Calculated basal-plane Drude plasma energy, mean nearest-neighbour distance and basal-plane product of resistivity and mean free path of crystals of two elements

Listed below are the basal-plane Drude plasma energy, mean nearest-neighbour distance and basal-plane product of resistivity and mean free path of 12 crystals of two elements, as calculated with PBEsol using VASP. The mean atomic mass is given for reference and is derived from the chemical formula alone.

| crystal | structure | basal-plane Drude plasma energy (eV) | mean atomic mass (u) | mean nearest-neighbour distance (Å) | basal-plane product of resistivity and mean free path (×10⁻¹⁶ Ω m²) |
|---|---|---|---|---|---|
| Ti2O | CdI2 type | 2.96 | 37 | 2.1119 | 22.41 |
| FeNi2 | I4/mmm | 6.52 | 58 | 2.4636 | 5.68 |
| NiCu3 | P4/mmm | 6.48 | 62 | 2.4827 | 6.57 |
| AlCu | P4/mmm | 7.47 | 45 | 2.5784 | 9.42 |
| Zn5Be | R32 | 6.89 | 56 | 2.5854 | 14.21 |
| IrRu5 | R32 | 7.63 | 116 | 2.6372 | 5.86 |
| WGe2 | I4/mmm | 2.94 | 110 | 2.6764 | 26.59 |
| HgPd | P4/mmm | 5.87 | 154 | 2.8382 | 14.94 |
| Al3In | I4/mmm | 12.08 | 49 | 2.9256 | 5.35 |
| TiIn2 | I4/mmm | 3.55 | 93 | 2.9291 | 21.37 |
| NaLi5 | P-3m1 | 6.25 | 10 | 2.9941 | 10.61 |
| Na5Li | P-3m1 | 5.87 | 20 | 3.4510 | 13.74 |

The basal-plane Drude plasma energy is highest for Al3In (12.08 eV) and lowest for WGe2 (2.94 eV). In general, a larger basal-plane product of resistivity and mean free path is accompanied by a lower basal-plane Drude plasma energy. Counter to this tendency, the basal-plane Drude plasma energy of AlCu (7.47 eV) is higher than that of FeNi2 (6.52 eV), even though the basal-plane product of resistivity and mean free path of AlCu is larger (9.42 ×10⁻¹⁶ Ω m² vs 5.68 ×10⁻¹⁶ Ω m²). Another deviation is observed for Zn5Be and NiCu3. The larger basal-plane product of resistivity and mean free path is obtained for Zn5Be (14.21 ×10⁻¹⁶ Ω m², against 6.57 ×10⁻¹⁶ Ω m² for NiCu3), but the basal-plane Drude plasma energy of Zn5Be, 6.89 eV, is higher than the value of 6.48 eV obtained for NiCu3.